Table of density of states near the Fermi level and work function for films with (001) faces that contain antimony

The table gives calculated values for 6 films with (001) faces that contain antimony. It shows the density of states near the Fermi level and work function. We used PBEsol in SIESTA 5.4.2 for all of them. The crystal structures were relaxed with PBE before these calculations.

\begin{tabular}{lrrrr}
\hline
crystal & crystal structure & film & DOS within 0.2 eV of the Fermi level (states/eV per atom) & work function (eV) \\
\hline
ScSb(001) & rock salt & 11.8 Å & 0.2 & 4.2 \\
LuScSb2(001) & – & 12 Å, Lu at the surface & 0.2 & 4.1 \\
YScSb2(001) & – & 12 Å, Y at the surface & 0.2 & 4.0 \\
PdSb2(001) & Pa-3 & 9.8 Å & 0.4 & 4.4 \\
ScAlSb2(001) & – & 12 Å, Al at the surface & 0.4 & 5.1 \\
PdSbS(001) & P2\_13 & 6.3 Å & 0.5 & 4.8 \\
\hline
\end{tabular}

In most cases, a higher density of states near the Fermi level goes with a larger work function. There may be exceptions. PdSbS(001) and ScAlSb2(001) go against this trend. The density of states near the Fermi level of PdSbS(001) is higher (0.5 states/eV per atom against 0.4 states/eV per atom). But its work function is smaller (4.8 eV against 5.1 eV). ScAlSb2(001) has the largest work function in the table, at 5.1 eV. YScSb2(001) has the smallest work function, at 4.0 eV.